**Calculated band gap on the k-point mesh and net spin moment per atom of crystals of space group P-1**

The table lists band gap on the k-point mesh and net spin moment per atom for 7 crystals of space group P-1, calculated with r2SCAN in VASP 6.6.1. All crystal structures had been relaxed with PBE+U before these calculations. Zero stands for any gap under 0.1 eV. The mean atomic mass is not a calculated result but follows from the formula.

| crystal | gap on the k-point mesh (eV) | mean atomic mass (u) | net moment per atom (μB) |
|---|---|---|---|
| BaFe2P2O8 | 1.15 | 33.77 | 0.00 |
| RbV8O16 | 0.00 | 29.96 | 0.36 |
| Fe3SeO6 | 0.10 | 34.25 | 0.00 |
| Rb2Ni3Ge5O14 | 1.47 | 38.92 | 0.25 |
| V2CuO4 | 0.00 | 32.78 | 0.43 |
| Cr3Ag2Se6O18 | 0.00 | 39.09 | 0.28 |
| Ca2CoTe3O9 | 1.88 | 44.39 | 0.00 |

Crystals whose band gap on the k-point mesh is larger tend to have a smaller net spin moment per atom. Compared with Fe3SeO6, Rb2Ni3Ge5O14 has a larger band gap on the k-point mesh (1.47 eV, 0.10 eV) and still a larger net spin moment per atom (0.25 μB, 0.00 μB).